**Crystals that contain tantalum: formation energy and density of states near the Fermi level**

We calculated the formation energy and density of states near the Fermi level of 12 crystals that contain tantalum with rev-vdW-DF2, using VASP. The table collects the results.

```
crystal,structure,formation energy (eV/atom),DOS within 0.2 eV of the Fermi level (states/eV per atom)
Ta3Mo,P2/m,-0.06,1.07
TaReTeSe3,P3m1,-0.31,0.85
TaReTe4,P-6m2,-0.07,0.81
TaSeS,R3m,-1.00,0.78
TaReS4,P-6m2,-0.82,0.73
TaSnS4,P-6m2,-0.67,0.54
HfTaTe2S2,P2/m,-0.99,0.48
TaWSeS3,P3m1,-0.97,0.41
TaTe2,C2/m,-0.35,0.38
TiTaS4,P-3m1,-1.33,0.37
ZrTaSe2S2,Pm,-1.24,0.37
HfTaSe4,P2/m,-1.05,0.37
```

Crystals with a higher density of states near the Fermi level mostly have a higher formation energy too. TaTe2 and TaSeS are one counterexample. The density of states near the Fermi level of TaSeS (0.78 states/eV per atom) is higher than that of TaTe2 (0.38 states/eV per atom), but the formation energy of TaSeS (-1.00 eV/atom) is lower than that of TaTe2 (-0.35 eV/atom).